**Band gap and formation energy of crystals of space group R-3c that contain oxygen**

Using SIESTA at the PBEsol level, we obtained the band gap and formation energy of 14 crystals of space group R-3c that contain oxygen, as listed below.

```
crystal    band gap (eV)  formation energy (eV/atom)
TaAgO3               1.7                      −2.112
TiBiO3               0.0                      −2.181
AlBO3                5.7                      −2.925
NaMoO3               0.0                      −2.155
Ca3TiCoO6            0.0                      −2.806
LaFeO3               0.0                      −2.567
LaLuO3               3.8                      −3.597
Y2O3                 4.4                      −3.721
ScTiO3               0.0                      −3.327
La2O3                3.7                      −3.593
Sc2O3                4.2                      −3.737
YScO3                3.4                      −3.552
LiMoO3               0.0                      −2.161
Ca3TiNiO6            0.9                      −2.795
```

Moving down the group in the series Sc2O3 4.2 eV, Y2O3 4.4 eV, La2O3 3.7 eV, the band gap does not change monotonically. Across the table, band gap and formation energy broadly move in opposite directions. Exceptions do occur. TaAgO3 has a larger band gap than Ca3TiCoO6 (1.7 eV against 0.0 eV), yet its formation energy is higher (−2.112 eV/atom against −2.806 eV/atom). The 4 crystals that contain titanium have a mean band gap of 0.2 eV, compared with 2.7 eV for the rest.